The following table holds maximum shift of a host atom, density of states near the Fermi level and outward shift of the neighbours of 13 hafnium vacancies, as computed with PBE in GPAW.

| crystal | crystal structure | defect | max. shift of a host atom (Å) | DOS within 0.4 eV of the Fermi level (states/eV per atom) | mean outward shift of neighbours (Å) |
|---|---|---|---|---|---|
| HfFe2 | cubic Laves | Hf vacancy, cell of 23 atoms | 0.264 | 0.9 | 0.0 |
| Hf2Ge | I4/mcm | Hf vacancy, cell of 23 atoms | 0.170 | 0.7 | 0.0 |
| Hf3Ge2 | P4/mbm | Hf vacancy (6-fold site), cell of 29 atoms | 0.157 | 0.7 | -0.1 |
| HfMoC | Pnma | Hf vacancy, cell of 23 atoms | 0.110 | 0.6 | 0.0 |
| Hf2Ti2P3 | R3 | Hf vacancy (next to 6 P and 3 Ti), cell of 27 atoms | 0.097 | 0.6 | 0.0 |
| ZrHf3C4 | R-3m | Hf vacancy (site 1 of 2), cell of 31 atoms | 0.094 | 0.3 | 0.1 |
| Hf3TiC4 | R-3m | Hf vacancy (site 1 of 2), cell of 31 atoms | 0.087 | 0.3 | 0.1 |
| HfTiC2 | R-3m | Hf vacancy, cell of 27 atoms | 0.072 | 0.3 | 0.1 |
| HfN | rock salt | Hf vacancy, cell of 31 atoms | 0.054 | 0.3 | 0.1 |
| HfNbC2 | Pmmn | Hf vacancy, cell of 31 atoms | 0.108 | 0.3 | 0.1 |
| HfTa2C3 | P-3m1 | Hf vacancy, cell of 23 atoms | 0.086 | 0.3 | 0.1 |
| ZrHfGe2S2 | P4mm | Hf vacancy, cell of 23 atoms | 0.113 | 0.2 | 0.0 |
| HfB2 | P6/mmm | Hf vacancy, cell of 23 atoms | 0.016 | 0.2 | 0.0 |

The maximum shift of a host atom and the density of states near the Fermi level tend to rise together here: a larger maximum shift of a host atom usually comes with a higher density of states near the Fermi level. Compare the Hf vacancy in ZrHfGe2S2 with the Hf vacancy in ZrHf3C4: the maximum shift of a host atom of the Hf vacancy in ZrHfGe2S2 is larger (0.113 Å against 0.094 Å), and still its density of states near the Fermi level is lower, at 0.2 states/eV per atom against 0.3 states/eV per atom. For the maximum shift of a host atom, the Hf vacancy in HfFe2 leads the table with 0.264 Å, and the Hf vacancy in HfB2 comes last with 0.016 Å.